For 17 films with (100) faces the calculated electron affinity, minimum direct gap and mean nearest-neighbour distance are given below. The calculations used LDA and were run in VASP.

| crystal | crystal structure | film | electron affinity (eV) | minimum direct gap (eV) | mean nearest-neighbour distance (Å) |
|---|---|---|---|---|---|
| Zr2TeSO2(100) | P2_1 | 11.6 Å | 4.565 | 1.19 | 2.240 |
| AlGaO3(100) | C2/m | 17.3 Å | 3.761 | 3.29 | 1.830 |
| HfO2(100) | – | 9 Å, Hf at the surface | 2.122 | 3.26 | 2.032 |
| Ga3SbAsP(100) | Imm2 | 4.0 Å | 4.058 | 0.82 | 2.359 |
| SiO2(100) | P4_12_12 | 7.4 Å | 2.626 | 5.54 | 1.617 |
| Sr2HfTiO6(100) | I4/m | 5.5 Å | 2.086 | 3.60 | 1.990 |
| Al2Ga2InP5(100) | Imm2 | 7.8 Å | 4.482 | 1.49 | 2.342 |
| Ga2O3(100) | C2/m | 17.7 Å | 4.920 | 2.39 | 1.851 |
| ScInN2(100) | C2/m | 6.8 Å | 2.939 | 1.98 | 2.202 |
| SiPbO4(100) | Pmn2_1 | 6.0 Å | 7.421 | 0.41 | 1.791 |
| ScIn3Te2S2(100) | – | 8 Å, S at the surface | 5.015 | 0.99 | 2.741 |
| Al3As2P(100) | I-4m2 | 5.9 Å | 5.331 | 0.50 | 2.386 |
| Bi2TeO2(100) | I4/mmm | 7.9 Å | 3.952 | 1.09 | 2.340 |
| Al2InAs3(100) | I-4m2 | 4.1 Å | 3.958 | 1.72 | 2.421 |
| LaLuO3(100) | Pnma | 5.9 Å | 2.543 | 3.14 | 2.124 |
| Ag2HgSiTe4(100) | I-42m | 15.5 Å | 4.882 | 0.73 | 2.590 |
| HfGeO4(100) | Cmmm | 9.7 Å | 7.199 | 0.77 | 1.890 |

Broadly, a larger electron affinity comes with a smaller minimum direct gap in this table, although the pattern is not strict. For Ga2O3(100) and Bi2TeO2(100) the order is different: Ga2O3(100) has the larger electron affinity (4.920 eV versus 3.952 eV), while its minimum direct gap (2.39 eV) is larger than that of Bi2TeO2(100) (1.09 eV).